# The mean nearest-neighbour distance and maximum zone-centre phonon frequency without LO shift of crystals that contain arsenic

Calculations with PBEsol, carried out in VASP 6.6.1, give the mean nearest-neighbour distance and maximum zone-centre phonon frequency without LO shift of the 10 crystals that contain arsenic listed below.

```
crystal,structure,mean nearest-neighbour distance (Å),"max. phonon at Γ, no LO shift (cm⁻¹)"
SrPd2As2,I4/mmm,2.6905,209.08
Nb3AsP2,Cc,2.5189,399.32
RbCaAs,P4/nmm,3.1153,222.29
PdAsS,P2_13,2.3557,322.67
GaIn3As3P,Pmm2,2.5154,311.15
Ga3AsN4,P3m1,1.9549,612.01
Fe2AsI,P-6m2,2.4229,311.21
In3SbAsP,Pm,2.6172,303.77
NaBeAs,P6_3/mmc,2.5050,583.73
InAsO3,R3m,1.8753,737.54
```

The mean nearest-neighbour distance spans from 1.8753 Å for InAsO3 up to 3.1153 Å for RbCaAs. A tendency can be seen for the maximum zone-centre phonon frequency without LO shift to be lower in crystals whose mean nearest-neighbour distance is larger. Compared with Fe2AsI, Nb3AsP2 has the larger mean nearest-neighbour distance (2.5189 Å against 2.4229 Å). Even so, its maximum zone-centre phonon frequency without LO shift is higher: 399.32 cm⁻¹ against 311.21 cm⁻¹. GaIn3As3P and NaBeAs have nearly the same mean nearest-neighbour distance, 2.5154 Å and 2.5050 Å, but clearly different maximum zone-centre phonon frequency without LO shift, 311.15 cm⁻¹ and 583.73 cm⁻¹.